Listed below are 8 point defects in crystals that contain manganese with their defect formation energy and maximum atomic spin moment, as computed with PBE in SIESTA.

```
crystal   crystal structure                                      defect  defect formation energy (eV)  max. spin moment of an atom (μB)
K3Mn2Cl7             I4/mmm  Cl vacancy (site 3 of 3), cell of 23 atoms                          3.75                               4.4
MnS                  Cmc2_1                 S vacancy, cell of 31 atoms                          4.01                               4.3
MnO                    R-3m                 O vacancy, cell of 27 atoms                          1.36                               4.3
MnAuSn         half-Heusler         Sn-on-Mn antisite, cell of 24 atoms                          0.35                               4.3
MnNi6O8               Fm-3m         Mn-on-Ni antisite, cell of 30 atoms                         −1.97                               4.1
MnZn3                P4/mmm  Zn vacancy (site 2 of 2), cell of 31 atoms                          1.86                               3.3
VMnO4                Pmn2_1                Mn vacancy, cell of 23 atoms                          3.90                               2.7
LaMn2Ge2             I4/mmm                La vacancy, cell of 24 atoms                          3.95                               2.4
```

The Cl vacancy in K3Mn2Cl7 has the largest maximum atomic spin moment in the table, 4.4 μB. The smallest value, 2.4 μB, belongs to the La vacancy in LaMn2Ge2. For these crystals, the defect formation energy and the maximum atomic spin moment appear unrelated. The S vacancy in MnS and the La vacancy in LaMn2Ge2 differ little in defect formation energy, 4.01 eV compared with 3.95 eV, but considerably in maximum atomic spin moment, 4.3 μB compared with 2.4 μB.

Only neutral defects are treated, and the energies assume that atoms are exchanged with the pure elements.